Using UPET 0.3.1 and PET-MAD-S 1.6, we determined the surface energy and mean nearest-neighbour distance of 11 films with (001) faces. The table summarizes these results.

| crystal | crystal structure | film | surface energy (J/m²) | mean nearest-neighbour distance (Å) |
|---|---|---|---|---|
| Ta2Mo(001) | Fmmm | 6.8 Å | 2.660 | 2.69 |
| LaS(001) | rock salt | 8.7 Å | 0.601 | 2.87 |
| Y2Al3As2(001) | C2/m | 14.0 Å | 0.742 | 2.73 |
| Nb5Te4(001) | I4/m | 7.3 Å | 1.136 | 2.78 |
| HfN(001) | rock salt | 9.0 Å | 1.419 | 2.19 |
| BaO2(001) | I4/mmm | 13.8 Å | 0.348 | 1.87 |
| WMo2Si6(001) | C222 | 6.6 Å | 1.907 | 2.54 |
| TiTa2C3(001) | Immm | 9.3 Å | 3.873 | 2.14 |
| V3Si4As2(001) | C222 | 12.9 Å | 1.963 | 2.44 |
| PdSbTe(001) | P2_13 | 10.0 Å | 0.400 | 2.67 |
| LuVO4(001) | I4_1/a | 8.2 Å | 0.814 | 1.80 |

No clear relation between the surface energy and the mean nearest-neighbour distance was found in this table. The calculations placed TiTa2C3(001) at the top of the range in surface energy, with 3.873 J/m², and BaO2(001) at the bottom, with 0.348 J/m².